We calculated the substitution energy and maximum gap near the Fermi level of 8 gallium-doped crystals that contain nitrogen with PBEsol, using Quantum ESPRESSO. The results are summarized in the table.

```
crystal     crystal structure                      defect  substitution energy (eV)  max. gap near the Fermi level (eV)
Si2Ge3SnN8                 Pm  Ga-doped, cell of 28 atoms                      2.92                               1.964
Mg2SiSnN4                 I-4  Ga-doped, cell of 32 atoms                      2.04                               1.845
ZnSiN2                    R3m  Ga-doped, cell of 28 atoms                      1.03                               0.921
Ca2ZnN2                I4/mmm  Ga-doped, cell of 25 atoms                      0.23                               0.617
YScInN3                  P3m1  Ga-doped, cell of 24 atoms                     −0.17                               1.002
YSc2InN4                 Pmmm  Ga-doped, cell of 32 atoms                     −0.42                               0.586
Sc3InN4                  C2/m  Ga-doped, cell of 32 atoms                     −0.49                               0.576
InAlN2                   P3m1  Ga-doped, cell of 36 atoms                     −1.59                               0.620
```

- The largest maximum gap near the Fermi level in the table belongs to Ga-doped Si2Ge3SnN8, at 1.964 eV, and the smallest to Ga-doped Sc3InN4, at 0.576 eV.
- On the whole, the maximum gap near the Fermi level and the substitution energy rise together: a larger maximum gap near the Fermi level mostly goes with a higher substitution energy.
- The trend does not hold for Ga-doped InAlN2 and Ga-doped YSc2InN4. Although Ga-doped InAlN2 has a larger maximum gap near the Fermi level (0.620 eV versus 0.586 eV), its substitution energy is lower, at −1.59 eV compared with −0.42 eV.

The defects are neutral, and their energies are for atoms exchanged with the pure elements.